This table covers c-axis product of resistivity and mean free path, phonon-limited resistivity at 300 K, Drude plasma energy and density for 14 crystals of space group I4/mmm that contain silver. The numbers come from calculations. They were run in the unnamed code with r2SCAN.

| crystal | c-axis product of resistivity and mean free path (×10⁻¹⁶ Ω m²) | resistivity from phonons at 300 K (μΩ cm) | Drude plasma energy (eV) | density (g/cm³) |
|---|---|---|---|---|
| AgAu3 | 9.26 | 3.4 | 8.3 | 16.62 |
| Al3Ag | 7.43 | 6.0 | 10.3 | 4.74 |
| Ag3Sn | 12.13 | 10.1 | 7.1 | 9.73 |
| CaAg2Ge2 | 11.98 | 11.7 | 5.4 | 6.54 |
| CuAg2 | 8.52 | 2.5 | 8.9 | 10.06 |
| InAg3 | 8.82 | 5.3 | 8.7 | 9.92 |
| SrAg2Ge2 | 12.65 | 12.8 | 5.3 | 6.93 |
| Cu2Ag | 8.17 | 2.5 | 8.7 | 9.67 |
| Ag3Pt | 11.80 | 2.6 | 6.7 | 12.93 |
| AgPd3 | 10.53 | 14.6 | 4.9 | 11.47 |
| Ag3Pd | 9.87 | 1.7 | 7.4 | 10.76 |
| CuAg3 | 8.29 | 2.3 | 9.0 | 10.11 |
| Ti2Ag | 10.85 | 22.4 | 4.0 | 6.60 |
| Cu3Ag | 7.18 | 2.1 | 9.1 | 9.58 |

The top value of the phonon-limited resistivity at 300 K belongs to Ti2Ag: 22.4 μΩ cm. The bottom value belongs to Ag3Pd: 1.7 μΩ cm. Compare the Drude plasma energy with the phonon-limited resistivity at 300 K. Crystals with a higher Drude plasma energy mostly have a lower phonon-limited resistivity at 300 K. This is a tendency, not a rule.

An exception is Al3Ag compared with Ag3Pd. Its Drude plasma energy is higher: 10.3 eV versus 7.4 eV. Its phonon-limited resistivity at 300 K is higher: 6.0 μΩ cm versus 1.7 μΩ cm. Group the crystals by whether they contain copper. The 4 that do average 2.4 μΩ cm in phonon-limited resistivity at 300 K. The others average 9.1 μΩ cm.